**Work function and mean nearest-neighbour distance in films that contain thorium**

Calculations with PBEsol in the unnamed plane-wave code give the work function and mean nearest-neighbour distance shown here. The set holds 10 films that contain thorium.

```
crystal	crystal structure	film	work function (eV)	mean nearest-neighbour distance (Å)
ThNi(100)	Pnma	20.8 Å	2.8	2.7091
Th2Zn3Cd3(0001)	–	10 Å, Zn at the surface	3.4	2.8562
Th8Sc2Al5(101)	–	11 Å, Sc at the surface	3.5	2.9913
Th3Zn4Hg2(11-20)	–	7 Å, Zn at the surface	3.7	2.8372
ThLuAl6(11-20)	P-6m2	15.7 Å	3.8	2.8062
ThRhSi3(100)	I4mm	6.4 Å	4.0	2.4888
Th2SnSb(001)	–	13 Å, Sn at the surface	4.0	3.1189
Th2Pb3Bi3(111)	–	11 Å, Bi at the surface	4.0	3.3006
Th5Mn4Pd6Si10(100)	–	10 Å, Mn at the surface	4.0	2.5380
ThBaTe4(110)	C2/m	17.1 Å	4.5	3.0920
```

Of all the crystals here, Th2Pb3Bi3(111) has the largest mean nearest-neighbour distance. Its value is 3.3006 Å. The smallest mean nearest-neighbour distance is that of ThRhSi3(100), 2.4888 Å. Knowing the work function of a crystal here does not help predict its mean nearest-neighbour distance.